The table lists distance to the site's neighbours and change in volume per atom for 9 point defects in crystals that contain selenium, calculated at the PBE+D3(BJ) level with VASP 6.6.1.

| crystal | crystal structure | defect | mean distance to neighbours (Å) | change in volume (%) |
|---|---|---|---|---|
| Pt5Te4Se5S | Cm | 20% Sb | 2.9502 | 5.96 |
| GaInTeSe | R3m | I-doped, +1% biaxial strain in the (0001) plane, cell of 28 atoms | 2.9249 | 1.13 |
| Ga3InTeSe3 | P3m1 | Pb-doped, cell of 32 atoms | 2.8866 | 1.03 |
| Hf4Te3Se3S2 | P3m1 | Zr-doped, cell of 36 atoms | 2.7793 | 0.03 |
| SnSe2 | CdI2 type | Br-doped, cell of 27 atoms | 2.9137 | -0.43 |
| SbSeI | Pnma | P-doped, cell of 24 atoms | 2.6228 | -1.05 |
| GaIn3Se2S2 | P3m1 | Cd-doped, cell of 32 atoms | 2.5985 | -1.06 |
| Ti2Se3S | P3m1 | As-doped, cell of 24 atoms | 2.5550 | -1.09 |
| ZrHf3Se8 | P2/m | V-doped, cell of 24 atoms | 2.5599 | -3.07 |

- Crystals with a larger distance to the site's neighbours mostly have a larger change in volume per atom as well.
- An exception is Br-doped SnSe2: its distance to the site's neighbours is larger than that of Pb-doped Ga3InTeSe3 (2.9137 Å against 2.8866 Å), yet its change in volume per atom is smaller (-0.43 % against 1.03 %).
- Crystals that contain tellurium (4 in total) average 2.04 % in change in volume per atom, the others -1.34 %.